For 13 crystals of space group P-1 we ran PET-MAD-S 1.6 calculations in UPET. The table shows the resulting density, shear modulus and formation energy.

| crystal | density (g/cm³) | shear modulus (GPa) | formation energy (eV/atom) |
|---|---|---|---|
| YW6P4Cl4 | 8.409 | 31.94 | -0.455 |
| TaNbMo2As4 | 9.274 | 71.29 | -0.459 |
| HfPt8Mo | 19.424 | 88.12 | -0.553 |
| Zr3HfSi8 | 5.651 | 93.64 | -0.636 |
| TiWMoSnS8 | 4.743 | 29.59 | -0.821 |
| ScInN2 | 6.527 | 118.74 | -1.063 |
| Ca4ZrHf3Te12 | 6.193 | 23.34 | -1.281 |
| Ca4Zr3HfTe12 | 5.706 | 21.83 | -1.305 |
| Hf2NbVN4 | 10.655 | 133.58 | -1.574 |
| AlAgPt2F12 | 6.035 | 18.43 | -2.060 |
| KTlAs2F12 | 4.450 | 10.26 | -2.509 |
| RbKAs2F12 | 3.628 | 11.25 | -2.667 |
| HfNF | 8.661 | 47.02 | -2.744 |

Crystals with a higher density tend to have a higher shear modulus as well, though not in every case. Compare YW6P4Cl4 with Zr3HfSi8: YW6P4Cl4 has a higher density (8.409 g/cm³ versus 5.651 g/cm³), and still its shear modulus of 31.94 GPa is lower than the 93.64 GPa of Zr3HfSi8. Likewise, TaNbMo2As4 and ScInN2 do not follow the pattern. Although the density of TaNbMo2As4 (9.274 g/cm³) is higher than that of ScInN2 (6.527 g/cm³), the shear modulus of TaNbMo2As4 (71.29 GPa) is lower than that of ScInN2 (118.74 GPa). Compare Zr3HfSi8 and Ca4Zr3HfTe12. Their density is close (5.651 g/cm³ versus 5.706 g/cm³), while their shear modulus is not (93.64 GPa versus 21.83 GPa). The highest shear modulus in the table belongs to Hf2NbVN4 (133.58 GPa). The lowest shear modulus belongs to KTlAs2F12 (10.26 GPa).